### The densities of states near the Fermi level of crystals that contain nitrogen

Using VASP at the r2SCAN+rVV10 level, we have calculated the densities of states near the Fermi level of 10 crystals that contain nitrogen, and the table below sets them side by side. The starting point for these calculations was a set of structures already relaxed with PBEsol. The column for the mean atomic mass requires no calculation, as it is given by the formula of each crystal.

| crystal | structure | DOS within 0.2 eV of the Fermi level (states/eV per atom) | mean atomic mass (u) |
|---|---|---|---|
| Al2B2SbN3 | Amm2 | 0.16 | 29.9 |
| Ti2CrCN2 | P-3m1 | 0.25 | 31.3 |
| GaB2SbN2 | P3m1 | 0.15 | 40.2 |
| ZrTiN2 | P4/mmm | 0.39 | 41.8 |
| ZrMoN2 | R-3m | 0.51 | 53.8 |
| GaBSbN | R3m | 0.11 | 54.1 |
| Os2N3F3 | C2 | 0.27 | 59.9 |
| TaNbN2 | Imm2 | 0.04 | 75.5 |
| Hf4C3N | R-3m | 0.14 | 95.5 |
| Hf2N | rutile | 0.39 | 123.7 |

- Setting the mean atomic mass beside the density of states near the Fermi level, we see no recognizable trend in the values of this table.
- The 3 crystals that contain boron have a mean density of states near the Fermi level of 0.14 states/eV per atom, while the remaining ones average 0.28 states/eV per atom.
- A similar mean atomic mass does not guarantee a similar density of states near the Fermi level. For ZrMoN2 and GaBSbN the mean atomic mass is 53.8 u and 54.1 u, but the density of states near the Fermi level is 0.51 states/eV per atom and 0.11 states/eV per atom.
- The density of states near the Fermi level ranges from 0.04 states/eV per atom for TaNbN2 up to 0.51 states/eV per atom for ZrMoN2.